Films with (010) faces: calculated ionisation energy and minimum direct gap

We calculated the ionisation energy and minimum direct gap of 16 films with (010) faces with HSE06@PBE, using GPAW, and collect the results in the table below. Prior to these calculations, the crystal structures were relaxed with PBEsol.

| crystal | crystal structure | film | ionisation energy (eV) | minimum direct gap (eV) |
|---|---|---|---|---|
| ZnGeN2(010) | Pna2_1 | 9.6 Å | 6.968 | 3.029 |
| Ga5SbAs4(010) | Cm | 4.1 Å | 5.480 | 2.230 |
| Ta2O5(010) | Pmmn | 6.5 Å | 6.819 | 4.811 |
| Si2Sn(010) | Imm2 | 12.3 Å, H-capped | 4.742 | 1.157 |
| Na2CdCl4(010) | Pbam | 11.8 Å | 8.011 | 5.345 |
| Ga3SbAs2(010) | Imm2 | 18.6 Å | 4.816 | 1.138 |
| RbK5Cl6(010) | C2/m | 6.7 Å | 6.705 | 5.359 |
| BaSrI2F2(010) | P2_1/m | 4.6 Å | 6.997 | 5.468 |
| GaInN2(010) | – | 12 Å, In at the surface | 5.862 | 1.428 |
| Ge2SnTe3(010) | Cm | 8.5 Å | 4.670 | 0.957 |
| BaCSNCl(010) | P2_1/m | 6.9 Å | 6.095 | 5.104 |
| PbCl2(010) | Pnma | 6.7 Å | 7.847 | 3.618 |
| CsInTe3(010) | P2_1/c | 19.9 Å | 4.693 | 1.830 |
| Ga2SiGeO7(010) | Cm | 4.1 Å | 7.693 | 3.471 |
| Al2Ga3As5(010) | Cm | 4.0 Å | 5.780 | 2.509 |
| Na3AlGeSe(010) | Ima2 | 20.6 Å | 2.857 | 1.194 |

A larger minimum direct gap is, for most of the crystals, accompanied by a higher ionisation energy. Comparing RbK5Cl6(010) and PbCl2(010) shows a deviation from this behaviour, since RbK5Cl6(010) combines a larger minimum direct gap (5.359 eV against 3.618 eV) with an ionisation energy that is lower (6.705 eV against 7.847 eV). The highest ionisation energy in the table belongs to Na2CdCl4(010) (8.011 eV) and the lowest ionisation energy to Na3AlGeSe(010) (2.857 eV).